Calculations with PBE in CP2K 2026.2 gave the surface energy, band gap and work function of the 15 films that contain zinc in this table.

```
crystal         crystal structure    film  surface energy (J/m²)  band gap (eV)  work function (eV)
ZnNiSe2(11-20)               R-3m   3.6 Å                   0.33          0.000               4.909
NaYZnN2(100)                 I4mm   7.1 Å                   1.04          0.000               2.819
Mg2ZnAg(110)              Heusler  11.7 Å                   0.71          0.000               4.212
CaZn3Se4(010)                Amm2  10.1 Å                   0.89          0.000               4.644
MgZnO2(100)                  Cmmm   3.9 Å                   2.76          0.000               5.412
ZnNiCuPt(110)                Pmm2   6.5 Å                   1.34          0.000               4.952
ZnPt3(111)             Cu3Au type   6.8 Å                   1.46          0.000               5.225
ZrHfZn2(110)                 P4mm   6.5 Å                   1.53          0.000               3.784
Zn2CrTe3(010)                Imm2   6.6 Å                   0.26          0.000               4.892
LiZn(111)                   Fd-3m  10.5 Å                   1.32          0.000               3.974
ZnPd2(010)                   Pnma   4.2 Å                   1.33          0.000               4.623
ZnPtSn2(11-20)              P-3m1   4.4 Å                   0.66          0.000               4.044
BaHfZn2(110)               P4/mmm   5.0 Å                   0.65          0.000               2.817
ZnAl4Pd(100)                 I422   6.2 Å                   1.02          0.000               4.239
Hf4ZnSi(100)                 I422   6.6 Å                   2.23          0.000               3.117
```

Across this table, work function and surface energy vary without a clear connection. A near-equal work function (4.952 eV against 4.892 eV) does not give ZnNiCuPt(110) and Zn2CrTe3(010) a similar surface energy. It is 1.34 J/m² for ZnNiCuPt(110) and 0.26 J/m² for Zn2CrTe3(010).